## Distance to the site's neighbours and change in volume per atom of point defects in crystals that contain silicon: Calculated Values

For 10 point defects in crystals that contain silicon, the distance to the site's neighbours and change in volume per atom were calculated with PET-OMat-S using UPET, and the table gives the results.

| crystal | crystal structure | defect | mean distance to neighbours (Å) | change in volume (%) |
|---|---|---|---|---|
| SiGe3O8 | P2/m | 3.12% N | 1.8882 | 0.43 |
| NiSi2 | fluorite | 6.25% Zn | 2.4749 | 1.83 |
| PdPtSi2 | P2_1/m | 25% Ge, −3% biaxial strain in the (010) plane | 2.6623 | 1.98 |
| ZnSiO3 | R32 | Cu-doped, cell of 40 atoms | 1.9673 | -0.21 |
| Si7Sn | P-4m2 | P-doped, cell of 32 atoms | 2.3784 | -0.56 |
| NbWSi4 | C2/m | 4.17% Ga | 2.6899 | 0.59 |
| Si5C3 | P-43m | In-doped, cell of 32 atoms | 2.3616 | 1.83 |
| SrCaSi | Pnma | 25% As | 3.3150 | -0.10 |
| Si3Ge3N8 | R-3m | In-doped, cell of 28 atoms | 2.1503 | 3.62 |
| Mg4SiGe | R-3m | 25% Li, +1.6% biaxial strain in the (0001) plane | 2.7750 | -1.63 |

Of all entries, In-doped Si3Ge3N8 reaches the largest change in volume per atom (3.62 %) and Mg4SiGe with 25% Li the smallest (-1.63 %). Across the table, the change in volume per atom says little about the distance to the site's neighbours.